## Calculated maximum atomic spin moment and maximum gap near the Fermi level of point defects in crystals that contain oxygen

The table below lists the maximum atomic spin moment and maximum gap near the Fermi level of 8 point defects in crystals that contain oxygen. All values were calculated with HSE06 in VASP. Structural relaxation had been carried out separately, with PBEsol, prior to these calculations.

```
crystal  crystal structure                        defect  max. spin moment of an atom (μB)  max. gap near the Fermi level (eV)
CsCuO                 Cmcm    Co-doped, cell of 36 atoms                             1.916                                 2.1
Ta2O5                 Pbam    Mo-doped, cell of 28 atoms                             0.775                                 2.1
Th2CeO6               Immm  Ce vacancy, cell of 35 atoms                             0.411                                 2.2
HfSnO4                Cmmm  Hf vacancy, cell of 23 atoms                             0.737                                 2.9
SiGeO4                Pmmm     B-doped, cell of 36 atoms                             0.249                                 4.3
TiSiO4                  C2    Ta-doped, cell of 36 atoms                             0.327                                 4.7
ZrO2              P4_2/nmc    Ga-doped, cell of 24 atoms                             0.135                                 5.3
ZrHf3O8              P-42m    Sc-doped, cell of 24 atoms                             0.078                                 5.6
```

In most cases, a larger maximum atomic spin moment was accompanied by a smaller maximum gap near the Fermi level. An exception to this tendency was the Hf vacancy in HfSnO4: its maximum atomic spin moment was larger than that of the Ce vacancy in Th2CeO6 (0.737 μB against 0.411 μB), yet its maximum gap near the Fermi level was larger (2.9 eV against 2.2 eV).